## Crystals that contain copper: calculated volume per atom and formation energy

The following table gives the volume per atom and formation energy of 9 crystals that contain copper, as calculated with PBEsol in ABINIT 10.8.3.

```
crystal	structure	volume per atom (Å³)	formation energy (eV/atom)
InCu2	cubic Laves	14.44	-0.03
Al2CuAg	Heusler	14.58	-0.04
TiTaCu2Ag	I4mm	14.65	0.08
TiAl2Cu	P-6m2	14.65	-0.25
SrGaCuP2	I-4m2	18.65	-0.58
CuPSe	Pnma	18.92	-0.14
LiCuCl2	Pmn2_1	19.28	-1.14
Cu2AgPSe4	I-42m	21.28	-0.12
LiCuI2	Pmn2_1	28.86	-0.81
```

On the whole, the formation energy decreased as the volume per atom increased, so that crystals with a larger volume per atom mostly had a lower formation energy. This did not hold for Cu2AgPSe4 and SrGaCuP2. The volume per atom of Cu2AgPSe4, 21.28 Å³, exceeded that of SrGaCuP2, 18.65 Å³, but the formation energy of Cu2AgPSe4 was higher, at -0.12 eV/atom against -0.58 eV/atom.